**Summary: surface energy and mean nearest-neighbour distance of films that contain phosphorus**

I calculated the surface energy and mean nearest-neighbour distance of 10 films that contain phosphorus with PET-OMAD-S, using UPET, and the values are collected below.

```
crystal          crystal structure    film  surface energy (J/m²)  mean nearest-neighbour distance (Å)
Al3B2P5(100)                  Imm2   5.4 Å                   1.11                                 2.10
CrP(001)                      Pnma   5.9 Å                   2.50                                 2.27
Rh2P(111)             antifluorite  12.7 Å                   1.93                                 2.36
GaInP2(100)                 Pmn2_1   8.0 Å                   0.66                                 2.38
AlGa2As2P(010)                Imm2   5.9 Å                   0.68                                 2.39
Ga3SbAsP(11-20)               P3m1   8.1 Å                   0.56                                 2.42
LaIrP(110)                  I4_1md   4.4 Å                   1.17                                 2.46
AlIn4P5(100)                   I-4  13.9 Å                   0.98                                 2.47
CdSnAsP(11-20)                 R3m   8.5 Å                   0.42                                 2.55
In2SbP(11-20)                 P3m1   4.4 Å                   0.39                                 2.57
```

At the top of the range in surface energy is CrP(001) with 2.50 J/m², at the bottom In2SbP(11-20) with 0.39 J/m². Most crystals with a larger mean nearest-neighbour distance have a lower surface energy. One exception is LaIrP(110): its mean nearest-neighbour distance is larger than that of GaInP2(100) (2.46 Å against 2.38 Å), yet its surface energy is higher (1.17 J/m² against 0.66 J/m²). For the 3 crystals that contain arsenic, the surface energy averages 0.55 J/m², while the others average 1.25 J/m².